Point defects in crystals that contain silicon, distance to the site's neighbours and density of states near the Fermi level

7 point defects in crystals that contain silicon, distance to the site's neighbours and density of states near the Fermi level. All values calculated with PBEsol in VASP.

```
crystal,crystal structure,defect,mean distance to neighbours (Å),DOS within 0.4 eV of the Fermi level (states/eV per atom)
Ni4Pd3SiGe4,I4mm,"In-doped, cell of 24 atoms",2.707,0.47
NiPd2PtSi4,Pm,25% Au,2.710,0.30
TiPt6Si2,P-6,"Sb-doped, cell of 27 atoms",2.751,0.29
Pd2Si,P-62m,11.1% Al,2.506,0.24
Si6GeSn4C,Pm,16.7% Al,2.489,0.24
WMoSi4,I4_1/amd,"V-doped, cell of 24 atoms",2.573,0.18
SiGeSn,Pmm2,25% In,2.746,0.14
```

The highest density of states near the Fermi level belongs to In-doped Ni4Pd3SiGe4, at 0.47 states/eV per atom. The lowest belongs to SiGeSn with 25% In, at 0.14 states/eV per atom. For these crystals, density of states near the Fermi level and distance to the site's neighbours are not related in any evident way.